**Table of transverse speed of sound, volume per atom and longitudinal speed of sound, crystals that contain niobium**

Below are the transverse speed of sound, volume per atom and longitudinal speed of sound of 8 crystals that contain niobium, each obtained from a PW91 calculation in SIESTA 5.4.2.

| crystal | structure | transverse speed of sound (km/s) | volume per atom (Å³) | longitudinal speed of sound (km/s) |
|---|---|---|---|---|
| TaNbBi2 | Imm2 | 1.884 | 23.7 | 3.751 |
| LiNbO3 | R-3 | 3.043 | 11.5 | 5.624 |
| LiNbO3 | R3c | 3.056 | 10.9 | 5.927 |
| Sr2NbSnO6 | P4/mmm | 3.601 | 14.2 | 6.110 |
| Nb3Si | Pm-3n | 3.233 | 16.8 | 6.172 |
| TaNbP2 | Imm2 | 3.576 | 16.0 | 6.297 |
| NbH2 | fluorite | 3.379 | 7.9 | 6.465 |
| NbC | rock salt | 5.215 | 11.3 | 8.685 |

- NbC has the highest transverse speed of sound in the table (5.215 km/s), and TaNbBi2 has the lowest transverse speed of sound (1.884 km/s).
- Where the longitudinal speed of sound is higher, the transverse speed of sound is usually higher too.
- Compare NbH2 and Sr2NbSnO6: longitudinal speed of sound 6.465 km/s against 6.110 km/s, transverse speed of sound 3.379 km/s against 3.601 km/s. Despite the higher longitudinal speed of sound, NbH2 has the lower transverse speed of sound.